Calculated values of density, bulk modulus and minimum optical phonon frequency for a set of crystals that contain zirconium

For this table we calculated the density, bulk modulus and minimum optical phonon frequency of 10 crystals that contain zirconium, using MACE-MPA-0 as implemented in MACE.

```
crystal     structure  density (g/cm³)  bulk modulus (GPa)  min. optical phonon at Γ (cm⁻¹)
MgZr2O5          Cmcm            4.236                 127                             71.1
Ba3Zr2Te7      I4/mmm            5.495                  41                            -38.9
ZrTi7N8          P2/m            5.638                 248                            130.6
EuZrSO2        P4/mmm            5.664                  83                           -165.8
ZrGeO4             Pc            5.710                 167                             89.0
ZrTiCo4Si4       C2/m            6.095                 188                            108.7
Zr2TiWSi4          Pm            6.846                 155                             93.9
Ba3ZrHf2O9      P-3m1            7.386                 156                             84.7
ZrHf2SnO8        C2/m            8.650                 240                             89.4
Zr2HfN3        I4/mmm            9.250                 258                            106.6
```

There is a general trend in the table for the bulk modulus to be higher where the minimum optical phonon frequency is higher. One exception is Zr2TiWSi4. Its minimum optical phonon frequency is higher than that of ZrGeO4 (93.9 cm⁻¹ against 89.0 cm⁻¹), yet its bulk modulus is lower (155 GPa against 167 GPa). The highest bulk modulus in this set belongs to Zr2HfN3 (258 GPa). The lowest belongs to Ba3Zr2Te7 (41 GPa). If you split the table, the 3 crystals that contain hafnium come to a mean bulk modulus of 218 GPa, compared with 144 GPa for the rest. In the phonon table below, a negative frequency stands for an imaginary one. An imaginary frequency means the structure is not stable in this form. Calculations of this kind do not show whether all of these crystals can actually be made, and some of them exist only on paper.